The distance to the site's neighbours, gap between filled and empty levels and change in volume per atom of selenium-doped crystals

The table below lists the distance to the site's neighbours, gap between filled and empty levels and change in volume per atom of 9 selenium-doped crystals, as calculated with r2SCAN in the unnamed code.

| crystal | crystal structure | defect | mean distance to neighbours (Å) | gap between filled and empty levels (eV) | change in volume (%) |
|---|---|---|---|---|---|
| BaSrCd4P4 | C2/m | Se-doped, cell of 30 atoms | 2.895 | 0.00 | 1.5 |
| Sr2Hf3O8 | C2/m | Se-doped, cell of 26 atoms | 2.629 | 3.97 | 3.8 |
| Ga4SnSb2Te | I-42m | Se-doped, cell of 32 atoms | 2.622 | 0.29 | -1.3 |
| CaTa4O11 | P6_322 | Se-doped, cell of 32 atoms | 2.588 | 2.38 | 2.3 |
| SrRu2O6 | P-31m | Se-doped, cell of 27 atoms | 2.398 | 0.00 | 3.3 |
| RuS2 | Pa-3 | Se-doped, cell of 48 atoms | 2.379 | 0.85 | 0.5 |
| GaAgO2 | Pna2_1 | Se-doped, cell of 32 atoms | 2.373 | 0.23 | 3.7 |
| K2PtCl4 | P4/mmm | Se-doped, cell of 28 atoms | 2.338 | 0.60 | 1.5 |
| Sc2Ge2O7 | C2/m | Se-doped, cell of 33 atoms | 2.213 | 3.74 | 2.2 |

No clear relation between the change in volume per atom and the gap between filled and empty levels was apparent in this table. No crystal in the table exceeded Se-doped Sr2Hf3O8 in change in volume per atom (3.8 %), and none fell below Se-doped Ga4SnSb2Te (-1.3 %).